# Calculated outward shift of the neighbours, defect formation energy and maximum shift of a host atom for zinc vacancies in crystals that contain oxygen

We start from 14 zinc vacancies in crystals that contain oxygen. For each of them the table gives the outward shift of the neighbours, defect formation energy and maximum shift of a host atom, calculated at the MACE-MPA-0 level with MACE 0.3.16.

```
crystal,crystal structure,defect,mean outward shift of neighbours (Å),defect formation energy (eV),max. shift of a host atom (Å)
MgZnO2,P4/mmm,"Zn vacancy, cell of 31 atoms",0.134,2.8,0.138
Mg2ZnCdO4,Cm,"Zn vacancy (site 1 of 2), cell of 31 atoms",0.113,3.3,0.165
Mg5Zn2O7,C2/m,"Zn vacancy, cell of 27 atoms",0.115,3.5,0.149
Sc2ZnSiO6,P2_1/c,"Zn vacancy, cell of 39 atoms",0.070,3.5,0.295
Mg3ZnO4,R-3m,"Zn vacancy, cell of 31 atoms",0.081,3.6,0.088
Ti2ZnCdO6,R3,"Zn vacancy, cell of 39 atoms",0.149,4.0,0.221
Na2Zn2O3,P2_1/c,"Zn vacancy, cell of 27 atoms",0.307,4.1,0.582
ZnBe3O4,I-42m,"Zn vacancy, +0.5% biaxial strain in the (001) plane, cell of 31 atoms",0.095,4.3,0.103
CaMgZnO3,P3m1,"Zn vacancy, cell of 23 atoms",0.295,4.6,0.309
MgZn2O3,Cm,"Zn vacancy (site 1 of 4), cell of 23 atoms",0.178,4.8,0.249
Zn5CdO6,R3,"Zn vacancy (site 3 of 3), cell of 23 atoms",0.252,4.8,0.501
Zn5Cd2O7,R3m,"Zn vacancy (site 3 of 5), cell of 41 atoms",0.258,4.9,0.269
ScZnGaO4,R3m,"Zn vacancy, cell of 27 atoms",0.211,5.3,0.226
ZnAl2O4,spinel,"Zn vacancy, cell of 27 atoms",0.084,6.2,0.087
```

Compare the outward shift of the neighbours with the maximum shift of a host atom: where one is larger, the other is usually larger too. Compare the Zn vacancy in MgZnO2 with the Zn vacancy in Sc2ZnSiO6. Although the Zn vacancy in MgZnO2 has the larger outward shift of the neighbours of the two (0.134 Å against 0.070 Å), its maximum shift of a host atom of 0.138 Å is smaller than the 0.295 Å of the Zn vacancy in Sc2ZnSiO6. The maximum shift of a host atom ranges from 0.087 Å for the Zn vacancy in ZnAl2O4 to 0.582 Å for the Zn vacancy in Na2Zn2O3.

All defects here are neutral. Their energies refer to atoms exchanged with the pure elements.